# Formation energies of crystals of space group R-3m that contain nitrogen from calculation

The table lists 12 crystals of space group R-3m that contain nitrogen with their formation energies, calculated with PBEsol in VASP 6.6.1. The mean atomic mass was obtained from the chemical formula rather than from the calculations.

| crystal | formation energy (eV/atom) | mean atomic mass (u) |
|---|---|---|
| YScGaInN4 | −0.941 | 46.80 |
| Hf3Ge3N8 | −0.840 | 61.82 |
| Hf2Ta3N5 | −1.449 | 96.99 |
| Hf2Nb3N5 | −1.535 | 70.57 |
| Hf2V3N5 | −1.442 | 57.98 |
| MgPbN2 | 0.106 | 64.88 |
| HfTa3N4 | −1.303 | 97.17 |
| Ti3V2N5 | −1.655 | 31.55 |
| AlGa2In2N5 | −0.215 | 46.61 |
| Sc6AlN7 | −1.959 | 28.20 |
| NaLi3Nb4N8 | −1.019 | 32.97 |
| Zr2Ti2C3N | −1.123 | 41.03 |

- Among these crystals, Sc6AlN7 has the lowest formation energy, −1.959 eV/atom, while that of MgPbN2 is highest, 0.106 eV/atom.
- The mean atomic mass does not follow the formation energy in any clear way here.
- One element descends its group in the series Hf2V3N5 −1.442 eV/atom, Hf2Nb3N5 −1.535 eV/atom, Hf2Ta3N5 −1.449 eV/atom, yet the formation energy goes up and down rather than steadily one way.

Whether every crystal listed here can actually be made is not settled by these calculations, and some are purely hypothetical.